The table lists mean nearest-neighbour distance, ionisation energy and surface energy for 10 films with (100) faces that contain oxygen, all calculated at the r2SCAN level with the unnamed code.

| crystal | crystal structure | film | mean nearest-neighbour distance (Å) | ionisation energy (eV) | surface energy (J/m²) |
|---|---|---|---|---|---|
| SrHfO3(100) | Pnma | 11.6 Å | 2.1074 | 6.05 | 1.45 |
| V2O5(100) | Pmmn | 8.8 Å | 1.6781 | 7.53 | 0.76 |
| ThSeO(100) | P4/nmm | 6.0 Å | 2.5194 | 4.92 | 1.19 |
| LiGeBO4(100) | I-4 | 9.0 Å | 1.5639 | 7.48 | 1.70 |
| WO3(100) | P4/ncc | 5.2 Å | 1.7541 | 8.70 | 0.91 |
| AlGaO3(100) | C2/m | 17.9 Å | 1.8017 | 7.36 | 0.63 |
| Sr2Ca2Bi2O(100) | Imm2 | 4.8 Å | 2.6953 | 2.65 | 0.61 |
| Mg3Zn2O5(100) | C2/m | 12.9 Å | 2.0009 | 5.03 | 2.86 |
| MgTaNbO6(100) | P-42_1m | 9.5 Å | 1.9076 | 8.30 | 1.15 |
| KLaTiO4(100) | P4/nmm | 9.5 Å | 2.1053 | 4.63 | 0.94 |

Between Sr2Ca2Bi2O(100) (2.65 eV) and WO3(100) (8.70 eV) lies the whole spread of ionisation energy in this table. Sorting by mean nearest-neighbour distance puts the crystals roughly, but not strictly, in order of falling ionisation energy. WO3(100) and LiGeBO4(100) go against this: WO3(100) has the larger mean nearest-neighbour distance (1.7541 Å against 1.5639 Å), yet its ionisation energy is higher, 8.70 eV against 7.48 eV.